### Crystals that contain tin: Debye temperatures

Below are Debye temperatures for 9 crystals that contain tin. They come from calculations with PET-OMat-S, carried out in UPET 0.3.1. The mean atomic mass column comes from the formulas, not from the calculations.

| crystal | mean atomic mass (u) | elastic Debye temperature (K) |
|---|---|---|
| Si3Ge2SnC2 (P3m1) | 46.5 | 460 |
| CoSnO3 (R3c) | 45.1 | 493 |
| Ni2CuSn (Ama2) | 74.9 | 330 |
| CoSnPb (Ima2) | 128.3 | 227 |
| Cu5Au3Sn8 (Pm) | 116.1 | 203 |
| Mg2Cu2SnSb (Pmn2_1) | 69.4 | 295 |
| Ge2SnPbAs2P2 (Cm) | 85.4 | 214 |
| PtSn3Se8 (R-3m) | 98.6 | 193 |
| La5Sn3 (P6_3/mcm) | 131.3 | 192 |

The highest Debye temperature in the table belongs to CoSnO3 (493 K), the lowest to La5Sn3 (192 K). Crystals with a higher mean atomic mass tend to have a lower Debye temperature, though not in every case. For CoSnPb and PtSn3Se8 the order is different: CoSnPb has the higher mean atomic mass (128.3 u versus 98.6 u), while its Debye temperature (227 K) is higher than that of PtSn3Se8 (193 K).